Fermi velocity, mean nearest-neighbour distance and density of states near the Fermi level of crystals of two elements

This table lists the Fermi velocity, mean nearest-neighbour distance and density of states near the Fermi level of 13 crystals of two elements, calculated with revTPSS in VASP 6.6.1. The column of mean atomic mass is computed from composition, not from the calculations.

\begin{tabular}{lrrrrr}
\hline
crystal & structure & mean Fermi velocity (×10⁵ m/s) & mean nearest-neighbour distance (Å) & DOS within 0.2 eV of the Fermi level (states/eV per atom) & mean atomic mass (u) \\
\hline
VRu & CsCl type & 3.090 & 2.58 & 1.57 & 76.01 \\
PtIr & CsCl type & 3.682 & 2.68 & 1.48 & 193.65 \\
ZrAl & P4/mmm & 4.913 & 2.97 & 0.74 & 59.10 \\
TiCu3 & Fm-3m & 3.344 & 2.53 & 0.73 & 59.63 \\
Ca3Ga & Fm-3m & 3.879 & 3.39 & 0.71 & 47.49 \\
Zr3Ga & Cu3Au type & 3.666 & 3.05 & 0.70 & 85.85 \\
W2C & CdI2 type & 6.952 & 2.11 & 0.47 & 126.56 \\
NiCu3 & I4/mmm & 5.543 & 2.49 & 0.45 & 62.33 \\
MnBi & NiAs type & 5.888 & 2.83 & 0.45 & 131.96 \\
PtTe2 & CdI2 type & 5.557 & 2.70 & 0.41 & 150.09 \\
Si3C & R-3m & 6.956 & 2.08 & 0.40 & 24.07 \\
SnAs & rock salt & 14.716 & 2.86 & 0.32 & 96.82 \\
ScB2 & P6/mmm & 6.218 & 2.05 & 0.30 & 22.19 \\
\hline
\end{tabular}

Values of the density of states near the Fermi level lie between 0.30 states/eV per atom, for ScB2, and 1.57 states/eV per atom, for VRu. Across the table, the Fermi velocity mostly falls as the density of states near the Fermi level rises, though not in every case. ZrAl and Zr3Ga run against the tendency: with a density of states near the Fermi level of 0.74 states/eV per atom against 0.70 states/eV per atom, ZrAl has the higher density of states near the Fermi level, whereas its Fermi velocity, 4.913 ×10⁵ m/s against 3.666 ×10⁵ m/s, is higher.